## Calculated formation energy and mean nearest-neighbour distance of crystals of three elements

For 15 crystals of three elements, we calculated the formation energy and mean nearest-neighbour distance with PBEsol, using the unnamed code, and the results are collected in the table below. The mean atomic mass in the table is not a calculated result, but follows directly from the chemical formula.

| crystal | mean atomic mass (u) | formation energy (eV/atom) | mean nearest-neighbour distance (Å) |
|---|---|---|---|
| NiAgAu2 (F-43m) | 140 | 0.131 | 2.71 |
| Ga4Sn3Pb (I-42m) | 105 | 0.073 | 2.83 |
| TiNi2Pt (Heusler) | 90 | -0.487 | 2.54 |
| ScNbRu2 (Heusler) | 85 | -0.516 | 2.72 |
| NiPbO2 (Cmcm) | 74 | -0.876 | 2.00 |
| PdPtSi4 (Fdd2) | 69 | -0.408 | 2.39 |
| Ru6MoSi6 (P6/mmm) | 67 | -0.294 | 2.41 |
| FeNiSi (Cmcm) | 48 | -0.356 | 2.35 |
| Ti2Al3Rh (Pmm2) | 47 | -0.549 | 2.71 |
| SiGe3C2 (P6_3/mmc) | 45 | 0.836 | 2.23 |
| TaVO5 (I4mm) | 45 | -2.421 | 1.80 |
| Al4SbP3 (Cm) | 40 | -0.418 | 2.40 |
| TiVSi4 (C2/m) | 35 | -0.525 | 2.46 |
| GaAlN2 (Cm) | 31 | -1.025 | 1.91 |
| ScAsO4 (I-4) | 31 | -2.203 | 1.73 |

Crystals with a larger mean nearest-neighbour distance tend to have a higher mean atomic mass as well. The trend does not hold for TiVSi4 and NiPbO2. Although the mean nearest-neighbour distance of TiVSi4, 2.46 Å, is larger than that of NiPbO2, 2.00 Å, its mean atomic mass is lower, at 35 u against 74 u.

The largest mean nearest-neighbour distance in the table belongs to Ga4Sn3Pb (2.83 Å), and the smallest belongs to ScAsO4 (1.73 Å). NiAgAu2 and ScNbRu2 have nearly the same mean nearest-neighbour distance (2.71 Å and 2.72 Å), but their mean atomic mass differs clearly, at 140 u and 85 u.